The minimum direct gaps of 11 crystals that contain indium, calculated at the G0W0@PBE level with VASP, are listed in the table. The geometries used here were obtained from an earlier relaxation with PBEsol. Unlike the other quantities, the mean atomic mass is fixed by the chemical formula and requires no calculation.

| crystal | mean atomic mass (u) | minimum direct gap (eV) |
|---|---|---|
| AlIn2AsP2 (Imm2) | 66 | 1.75 |
| GaIn3P4 (Pmm2) | 67 | 1.39 |
| AlInCu2O4 (P2/m) | 42 | 2.39 |
| AlIn2N3 (Immm) | 50 | 1.89 |
| AlGaIn2P4 (Cm) | 56 | 2.02 |
| ScAl2InO6 (Imm2) | 31 | 4.08 |
| InAlSb2 (R3m) | 96 | 1.07 |
| NaInCd2Se4 (I-42m) | 85 | 1.90 |
| SrLaInO4 (I4mm) | 58 | 5.17 |
| Al5InAs6 (Pmm2) | 58 | 1.76 |
| Al4In2As5P (Cm) | 62 | 2.02 |

The upper end of the minimum direct gap range is occupied by SrLaInO4 (5.17 eV) and the lower end by InAlSb2 (1.07 eV). A broad inverse correlation between minimum direct gap and mean atomic mass is observed, with a larger minimum direct gap mostly going together with a lower mean atomic mass. An exception is provided by SrLaInO4 and AlIn2N3: SrLaInO4 has the larger minimum direct gap (5.17 eV against 1.89 eV), yet its mean atomic mass is higher (58 u against 50 u). AlIn2N3 and NaInCd2Se4 have nearly the same minimum direct gap (1.89 eV and 1.90 eV) but clearly different mean atomic masses (50 u and 85 u).